Ionisation energy and minimum direct gap across films that contain titanium

We run LDA calculations in CP2K on 9 films that contain titanium and collect their ionisation energy and minimum direct gap in the table below. Before these calculations, we relax the crystal structures with a different method, PBEsol.

| crystal | crystal structure | film | ionisation energy (eV) | minimum direct gap (eV) |
|---|---|---|---|---|
| TiAlN2(11-20) | P3m1 | 6.3 Å | 3.714 | 0.40 |
| KTi2AlO6(110) | Amm2 | 6.4 Å | 4.077 | 0.50 |
| KLaTiO4(100) | P4/nmm | 9.5 Å | 4.755 | 2.47 |
| Ti2N2O(010) | Cmc2_1 | 9.0 Å | 4.905 | 2.11 |
| TiAlBi2O6(11-20) | R-3 | 11.1 Å | 5.041 | 0.99 |
| Rb2TiCl6(111) | Fm-3m | 11.4 Å | 6.847 | 2.13 |
| TiGeO4(100) | Cmmm | 12.8 Å | 7.900 | 1.42 |
| TiO2(100) | P4_2/mnm | 9.2 Å | 7.973 | 2.32 |
| ZrTiO4(010) | Pc | 5.0 Å | 8.052 | 3.18 |

When the minimum direct gap goes up, the ionisation energy mostly goes up with it. One exception shows up with KLaTiO4(100) and TiGeO4(100): KLaTiO4(100) has the larger minimum direct gap (2.47 eV against 1.42 eV), and still its ionisation energy is lower, 4.755 eV against 7.900 eV. Group the 3 crystals that contain aluminium together, and their mean minimum direct gap comes to 0.63 eV. The rest come to 2.27 eV. With 2.11 eV for Ti2N2O(010) and 2.13 eV for Rb2TiCl6(111), the minimum direct gap barely differs, yet we get 4.905 eV and 6.847 eV for the ionisation energy. Of all these crystals, TiAlN2(11-20) shows the smallest minimum direct gap at 0.40 eV, while ZrTiO4(010) reaches 3.18 eV, the largest minimum direct gap here.